### Effective electron mass, effective hole mass and minimum direct gap, computed for crystals of three elements

The table lists effective electron mass, effective hole mass and minimum direct gap for 7 crystals of three elements. All values were calculated at the vdW-DF2 level with SIESTA. Structure relaxation was carried out with r2SCAN prior to the calculations reported here.

| crystal | electron mass (mₑ) | hole mass (mₑ) | minimum direct gap (eV) |
|---|---|---|---|
| Al2SbAs (R3m) | 0.11 | 0.21 | 0.59 |
| InAlN2 (Cm) | 0.19 | 0.46 | 1.48 |
| LiGaSe2 (I-42d) | 0.24 | 0.45 | 2.16 |
| RbPbCl3 (cubic perovskite) | 0.28 | 0.21 | 2.20 |
| HfGeO4 (Cmmm) | 0.34 | 1.71 | 1.52 |
| Sc2Hg3Sb4 (P-43m) | 0.45 | 0.14 | 0.63 |
| TiRuO3 (R3c) | 1.38 | 1.04 | 0.49 |

The largest value of minimum direct gap belongs to RbPbCl3 (2.20 eV), the smallest to TiRuO3 (0.49 eV). In this table, minimum direct gap does not follow effective electron mass in any clear way.